## Crystals that contain tin and their calculated transverse speed of sound and longitudinal speed of sound

For 9 crystals that contain tin, the transverse speed of sound and longitudinal speed of sound were obtained from PET-OMat-S calculations in UPET 0.3.1 and are collected in the following table.

\begin{tabular}{lrrr}
\hline
crystal & structure & transverse speed of sound (km/s) & longitudinal speed of sound (km/s) \\
\hline
Hf2Sn2Te3Se4S & P1 & 1.1 & 1.9 \\
TiWSnTe6 & Cm & 1.2 & 2.1 \\
AuSnSb & P2\_13 & 1.3 & 3.1 \\
ZnCuAgSnSe4 & P1 & 1.9 & 3.7 \\
Co3AuSn4 & P2/m & 2.0 & 4.0 \\
Si3GeSn2 & Imm2 & 2.6 & 4.8 \\
Zr4NiPd3Sn4 & P-43m & 2.7 & 5.0 \\
Sn3N4 & Fd-3m & 3.6 & 6.2 \\
Si20Ge2SnPb & P1 & 3.9 & 6.6 \\
\hline
\end{tabular}

Sorting by transverse speed of sound reproduces the order by longitudinal speed of sound exactly for all crystals in the table. The highest longitudinal speed of sound in the table is found for Si20Ge2SnPb (6.6 km/s), and the lowest for Hf2Sn2Te3Se4S (1.9 km/s).